## Results for crystals that contain arsenic: degree of spin polarisation near the Fermi level, density of states near the Fermi level and maximum atomic spin moment

Below are 9 crystals that contain arsenic. Their degree of spin polarisation near the Fermi level, density of states near the Fermi level and maximum atomic spin moment come from PBE calculations run in GPAW. All structures used here come from an earlier relaxation with PBEsol. Unlike the other columns, the mean atomic mass comes from the formula, not from the calculations.

| crystal | degree of spin polarisation (%) | DOS within 0.2 eV of the Fermi level (states/eV per atom) | max. spin moment of an atom (μB) | mean atomic mass (u) |
|---|---|---|---|---|
| CsFe2SiAs (I4mm) | 64 | 0.8 | 1.3 | 69.5 |
| ScV3As5 (P-62m) | 39 | 0.8 | 1.0 | 63.6 |
| Mn2CuAgAs2 (P-4m2) | 21 | 0.6 | 3.1 | 71.9 |
| Ce2AsO2 (I4/mmm) | 91 | 1.8 | 0.4 | 77.4 |
| Fe2As (P4/nmm) | 74 | 1.0 | 2.2 | 62.2 |
| MnAs (NiAs type) | 16 | 0.7 | 2.5 | 64.9 |
| CeNiAs (P6_3/mmc) | 61 | 1.9 | 0.5 | 91.2 |
| MnAs (Pnma) | 41 | 0.6 | 1.7 | 64.9 |
| Mn2Cu2SbAs (P4mm) | 2 | 0.4 | 3.2 | 72.3 |

On the whole, the maximum atomic spin moment falls as the density of states near the Fermi level rises: where the density of states near the Fermi level is higher, the maximum atomic spin moment tends to be smaller. This does not hold for Fe2As against CsFe2SiAs. With 1.0 states/eV per atom its density of states near the Fermi level is higher than the 0.8 states/eV per atom of CsFe2SiAs, but its maximum atomic spin moment is larger: 2.2 μB compared with 1.3 μB. No crystal here has a maximum atomic spin moment above that of Mn2Cu2SbAs, which is 3.2 μB, and none has one below that of Ce2AsO2, which is 0.4 μB. The mean maximum atomic spin moment is 2.6 μB for the 4 crystals that contain manganese and 1.1 μB for those that do not.